Below are 15 crystals with the rock-salt structure. Their net spin moment per atom and degree of spin polarisation near the Fermi level come from calculations with PBE in FLEUR. Before these calculations, the structures had been relaxed with a different method, PBEsol. The mean atomic mass is not a calculated result. It follows from the formula.

| crystal | net moment per atom (μB) | degree of spin polarisation (%) | mean atomic mass (u) |
|---|---|---|---|
| MnN | 1.31 | 20.4 | 34.47 |
| FeO | 2.00 | 97.4 | 35.92 |
| NiCl | 0.49 | 88.7 | 47.07 |
| GdC | 3.42 | 23.2 | 84.63 |
| GdN | 3.50 | 82.2 | 85.63 |
| FeTe | 1.29 | 76.1 | 91.72 |
| GdP | 3.49 | 40.4 | 94.11 |
| HoP | 1.95 | 97.6 | 97.95 |
| GdAs | 3.49 | 39.0 | 116.09 |
| DyAs | 2.46 | 98.0 | 118.71 |
| TbSe | 2.79 | 93.6 | 118.95 |
| HoAs | 1.92 | 97.5 | 119.93 |
| CeTe | 0.50 | 76.4 | 133.86 |
| HoSb | 1.88 | 96.6 | 143.34 |
| TmSb | 0.76 | 90.7 | 145.34 |

The largest net spin moment per atom belongs to GdN, with 3.50 μB. The smallest net spin moment per atom belongs to NiCl, with 0.49 μB. There is no clear trend between net spin moment per atom and mean atomic mass in this set of crystals. 4 crystals in the table contain gadolinium. Their mean net spin moment per atom is 3.48 μB. The other crystals have a mean net spin moment per atom of 1.58 μB.